Calculated band gap, effective electron mass and effective hole mass of crystals that contain tin

With PBE in SIESTA, the band gap, effective electron mass and effective hole mass were calculated for 7 crystals that contain tin, and the table collects the results. Before these calculations, the structures were relaxed with LDA. Calculations of this kind do not show whether all of these crystals can be made, and some exist only on paper.

```json
[
  {"crystal": "Ge2SnTe2Se", "structure": "P3m1", "band gap (eV)": 0.3, "electron mass (mₑ)": 0.17, "hole mass (mₑ)": 0.063},
  {"crystal": "Si4SnC5", "structure": "R3m", "band gap (eV)": 0.3, "electron mass (mₑ)": 0.30, "hole mass (mₑ)": 0.578},
  {"crystal": "ZrHfNi2Sn2", "structure": "R3m", "band gap (eV)": 0.5, "electron mass (mₑ)": 0.54, "hole mass (mₑ)": 0.626},
  {"crystal": "PbSnS2", "structure": "R3m", "band gap (eV)": 0.7, "electron mass (mₑ)": 0.40, "hole mass (mₑ)": 0.597},
  {"crystal": "SiGeSnN4", "structure": "P2_1/m", "band gap (eV)": 1.9, "electron mass (mₑ)": 0.30, "hole mass (mₑ)": 1.493},
  {"crystal": "ZrSnPb2O6", "structure": "R3m", "band gap (eV)": 3.0, "electron mass (mₑ)": 0.34, "hole mass (mₑ)": 0.840},
  {"crystal": "Sr2TiSnO6", "structure": "P4mm", "band gap (eV)": 3.2, "electron mass (mₑ)": 3.28, "hole mass (mₑ)": 1.108}
]
```

On the whole, the effective hole mass rises with the band gap, though not in every case. An exception is PbSnS2: its band gap is larger than that of ZrHfNi2Sn2 (0.7 eV against 0.5 eV), yet its effective hole mass is smaller (0.597 mₑ against 0.626 mₑ). The effective hole mass of SiGeSnN4, 1.493 mₑ, is the largest in the table, and that of Ge2SnTe2Se, 0.063 mₑ, is the smallest.